## The ionisation energy and minimum direct gap of films that contain boron

The table below lists the ionisation energy and minimum direct gap of 6 films that contain boron, calculated with PBEsol in VASP. The crystal structures used in these calculations had previously been relaxed with r2SCAN.

```
crystal        crystal structure    film  ionisation energy (eV)  minimum direct gap (eV)
B2PN(11-20)                  R3m   7.2 Å                   5.063                    0.803
Al2B3As5(100)                 C2  16.5 Å                   4.628                    0.919
B4PN3(010)                    Cm   6.8 Å                   5.690                    1.703
AlBPN(11-20)                P3m1   6.3 Å                   5.302                    1.844
AlBN2(010)                Pmc2_1  15.1 Å                   5.306                    2.258
NaBF4(001)                  Cmcm   6.9 Å                   9.227                    8.117
```

The minimum direct gap ranges from 0.803 eV for B2PN(11-20) to 8.117 eV for NaBF4(001). A tendency can be observed for the ionisation energy to be higher in crystals whose minimum direct gap is larger, though not without exceptions.

Compared with B2PN(11-20), Al2B3As5(100) has the larger minimum direct gap (0.919 eV against 0.803 eV) and nevertheless the lower ionisation energy (4.628 eV against 5.063 eV), contrary to the tendency. The 3 crystals that contain phosphorus have a mean minimum direct gap of 1.450 eV, against 3.765 eV for the remaining crystals.